**Crystals that contain silicon and their effective hole mass and band gap**

For 7 crystals that contain silicon, the effective hole mass and band gap were obtained from PBE calculations carried out with VASP, and the results are collected in the following table. The underlying structures are those obtained from an earlier relaxation with r2SCAN.

\begin{tabular}{lrrr}
\hline
crystal & structure & hole mass (mₑ) & band gap (eV) \\
\hline
ZnSiN2 & R-3m & 0.68 & 2.295 \\
Zn2SiSnN4 & Pc & 0.92 & 1.588 \\
Si7SnC8 & P3m1 & 0.62 & 0.846 \\
Zr3SiO8 & P4/mmm & 1.08 & 0.616 \\
Si5Ge & Imm2 & 0.20 & 0.553 \\
Si4GeC & C222\_1 & 0.37 & 0.352 \\
Si5Sn & Imm2 & 0.19 & 0.321 \\
\hline
\end{tabular}

Among the crystals in the table, ZnSiN2 has the largest band gap, at 2.295 eV, while Si5Sn has the smallest, at 0.321 eV. A larger band gap is usually accompanied by a larger effective hole mass in this table. Not every pair follows the trend. ZnSiN2, whose band gap is larger than that of Zr3SiO8 (2.295 eV versus 0.616 eV), has an effective hole mass of 0.68 mₑ, which is smaller than the 1.08 mₑ found for Zr3SiO8.

With PBE, band gaps typically come out smaller than measured.